**Computed minimum direct gaps for a set of crystals of four elements**

The table below lists the minimum direct gaps of 16 crystals of four elements, calculated with RPBE in GPAW. All structures were first relaxed with r2SCAN and then used unchanged in the calculations. The calculations do not produce the mean atomic mass, which is determined by the formula of each crystal.

| crystal | mean atomic mass (u) | minimum direct gap (eV) |
|---|---|---|
| SrCaTi2O6 (P4/mmm) | 31.94 | 2.214 |
| Cs6IClO2 (P-6m2) | 99.18 | 2.004 |
| Cs6Se2ICl (P-6m2) | 111.78 | 1.983 |
| AlGa2As2P (Pm) | 57.87 | 1.349 |
| ZrHf2TiO8 (Cm) | 52.01 | 3.157 |
| Ba2HfPbO6 (P4/mmm) | 75.63 | 0.929 |
| ZrHf2TiO8 (P-42m) | 52.01 | 3.484 |
| Cs6S2ICl (P-6m2) | 102.39 | 2.072 |
| MgZnHgTe3 (Cm) | 112.18 | 0.976 |
| ZnHgSnTe3 (Cm) | 127.91 | 1.114 |
| CsGeI2Br (P4/mmm) | 107.85 | 0.504 |
| ZnCdHgTe3 (Cm) | 126.86 | 0.422 |
| BaCdSbF (P4/nmm) | 97.62 | 0.365 |
| ZnBeHgTe3 (Cm) | 109.63 | 1.067 |
| HfAl2PbO6 (R32) | 53.56 | 3.246 |
| Sr2HfPbO6 (Fm-3m) | 65.69 | 2.764 |

ZrHf2TiO8 (P-42m) tops the table for minimum direct gap with 3.484 eV, while BaCdSbF comes last with 0.365 eV. As a rule, though not in every case, the minimum direct gap is smaller where the mean atomic mass is higher. ZnHgSnTe3 and BaCdSbF go against this tendency. ZnHgSnTe3 has the higher mean atomic mass (127.91 u against 97.62 u), yet its minimum direct gap is larger (1.114 eV against 0.365 eV). Cs6IClO2 and BaCdSbF have almost the same mean atomic mass (99.18 u and 97.62 u) but clearly different values of minimum direct gap (2.004 eV and 0.365 eV).